The estimated Vickers hardness and bulk modulus of 9 crystals that contain nitrogen are shown below. They were computed with VASP at the PBE level.

| crystal | estimated Vickers hardness (GPa) | bulk modulus (GPa) |
|---|---|---|
| Ga6P5N (P31m) | 8.28 | 85.47 |
| Al4P3N (P-43m) | 8.52 | 99.00 |
| Ga2In2AsN3 (Pm) | 7.49 | 104.81 |
| Al2GaAsN2 (Imm2) | 9.91 | 124.34 |
| GaIn3N4 (P-43m) | 9.18 | 131.21 |
| GaAl3N4 (Pm) | 17.61 | 189.02 |
| Al5GaN6 (R3) | 17.84 | 190.72 |
| Ge3N4 (Fd-3m) | 23.87 | 211.70 |
| AlB3N4 (P-43m) | 36.06 | 305.15 |

Of the crystals in the table, AlB3N4 has the highest bulk modulus, at 305.15 GPa. Ga6P5N has the lowest, at 85.47 GPa. The table shows a tendency. The higher the estimated Vickers hardness, the higher the bulk modulus, in most cases. Compare Ga6P5N and Ga2In2AsN3. The estimated Vickers hardness is 8.28 GPa for Ga6P5N and 7.49 GPa for Ga2In2AsN3. The bulk modulus is 85.47 GPa for Ga6P5N and 104.81 GPa for Ga2In2AsN3. So Ga6P5N has the higher estimated Vickers hardness but the lower bulk modulus. Averaged over the 6 crystals that contain gallium, the bulk modulus is 137.59 GPa. Averaged over the others, it is 205.28 GPa.